The table lists mean nearest-neighbour distance, elastic constant C12 and density of states near the Fermi level for 6 crystals that contain titanium, calculated at the LDA level with GPAW 26.7.0.

| crystal | structure | mean nearest-neighbour distance (Å) | C12 (GPa) | DOS within 0.2 eV of the Fermi level (states/eV per atom) |
|---|---|---|---|---|
| TiAlNi2 | Heusler | 2.50 | 169 | 0.834 |
| TiGe | rock salt | 2.54 | 44 | 0.310 |
| TiGaCu2 | Heusler | 2.55 | 155 | 0.396 |
| TiAlCu2 | Heusler | 2.55 | 141 | 0.408 |
| TiInCu2 | Heusler | 2.64 | 136 | 0.457 |
| TiTaRuW | F-43m | 2.68 | 184 | 0.525 |

A higher density of states near the Fermi level tends to go with a higher elastic constant C12. One departure: TiInCu2 exceeds TiGaCu2 in density of states near the Fermi level (0.457 states/eV per atom against 0.396 states/eV per atom), while its elastic constant C12 of 136 GPa is lower than the 155 GPa of TiGaCu2.